This section reports the net spin moment per atom and formation energy of 12 crystals of four elements. The values were calculated with GPAW, using PBEsol.

```
crystal      structure  net moment per atom (μB)  formation energy (eV/atom)
MnFe3Co2Ni6         Pm                      1.47                      −0.010
Fe3CoNi6Pt2         Pm                      1.15                      −0.082
AlFeCoNi        I4/mmm                      1.05                      −0.319
MnSnBiN           P3m1                      0.96                       0.334
NbMn2NiO6           R3                      0.90                      −1.702
TiCo2SnO6           R3                      0.60                      −1.638
V3Mn3SnPb         P3m1                      0.34                       0.114
Ta2NbVO8          Cmm2                      0.27                      −2.649
V2Mn3Ga2Co         R3m                      0.23                      −0.286
Sr2TaRuO6       P4/mmm                      0.10                      −2.516
HfTi2VO8          Cmm2                      0.08                      −2.960
La2HfCoO6       P4/mmm                      0.05                      −2.851
```

The lowest formation energy was calculated for HfTi2VO8, −2.960 eV/atom, whereas MnSnBiN reaches the highest formation energy in the set, 0.334 eV/atom. In general, the formation energy is higher where the net spin moment per atom is larger. This does not hold for AlFeCoNi compared with V3Mn3SnPb. With a larger net spin moment per atom, 1.05 μB versus 0.34 μB, AlFeCoNi nonetheless has a lower formation energy, −0.319 eV/atom versus 0.114 eV/atom. The 6 crystals that contain oxygen have a mean formation energy of −2.386 eV/atom, against −0.041 eV/atom for the rest.